# Crystals of space group R3m: calculated band gap and volume per atom

For 10 crystals of space group R3m, the band gap and volume per atom were calculated with PBEsol using GPAW, and the results are collected in the table. The mean atomic mass was derived from the formula of each crystal rather than calculated.

```
crystal     mean atomic mass (u)  band gap (eV)  volume per atom (Å³)
Sc2PdPtBi2                   135          0.000                22.155
InPbAsSe                     119          0.244                32.926
TaCu3Te3Se                   104          1.004                24.425
Cs2HfI3Cl3                   103          2.443                38.287
Sn4SeS7                       65          0.850                23.460
KYBr2Cl2                      60          4.001                29.447
LiAgCl2                       46          2.192                22.872
KMoSO                         46          0.000                15.221
Mg2SeS                        40          2.607                24.289
LaLuB6C6                      32          0.000                 9.600
```

The 3 crystals that contain chlorine had a mean band gap of 2.879 eV, against 0.672 eV for the remaining crystals. The band gap and the volume per atom mostly rose together: crystals with a larger band gap generally showed a larger volume per atom. Against this tendency, LiAgCl2 had a larger band gap than InPbAsSe (2.192 eV against 0.244 eV) but a volume per atom that was smaller (22.872 Å³ against 32.926 Å³).

The results did not tell us which of these crystals can actually be made, and some of them have so far existed only on paper.